### Calculated values: isotopically pure lattice thermal conductivity at 300 K, longitudinal speed of sound and shear modulus of crystals that contain antimony

This table covers 10 crystals that contain antimony. For each it gives isotopically pure lattice thermal conductivity at 300 K, longitudinal speed of sound and shear modulus, as calculated with PET-OMAD-S using UPET 0.3.1.

```
crystal,"lattice thermal conductivity at 300 K, single isotopes (W/(m K))",longitudinal speed of sound (km/s),shear modulus (GPa)
Al2InSbAs2 (I-4m2),18,4.56,28.92
AlIn4Sb5 (R3m),9,3.61,21.60
AlGa3InSb5 (R3m),11,3.86,24.64
In5SbAs4 (Imm2),9,3.80,23.45
In4SbAsP2 (I-42m),14,4.08,25.63
Al5Sb3As2 (Imm2),27,4.91,31.16
Al5SbAs4 (Imm2),33,5.32,34.36
Al6SbAs4P (P3m1),24,5.50,32.56
AlIn2Sb3 (Imm2),10,3.78,22.60
Ga6Sb2AsP3 (P3m1),14,4.71,34.74
```

The shear modulus is highest for Ga6Sb2AsP3 (34.74 GPa) and lowest for AlIn4Sb5 (21.60 GPa). A higher longitudinal speed of sound goes with a higher shear modulus in most cases here. Al6SbAs4P and Ga6Sb2AsP3 go against this. The longitudinal speed of sound of Al6SbAs4P is higher, 5.50 km/s against 4.71 km/s. Yet its shear modulus is lower, 32.56 GPa against 34.74 GPa. The table can be split by whether the crystals contain indium. The 6 that do have a mean shear modulus of 24.47 GPa. The others have a mean of 33.20 GPa.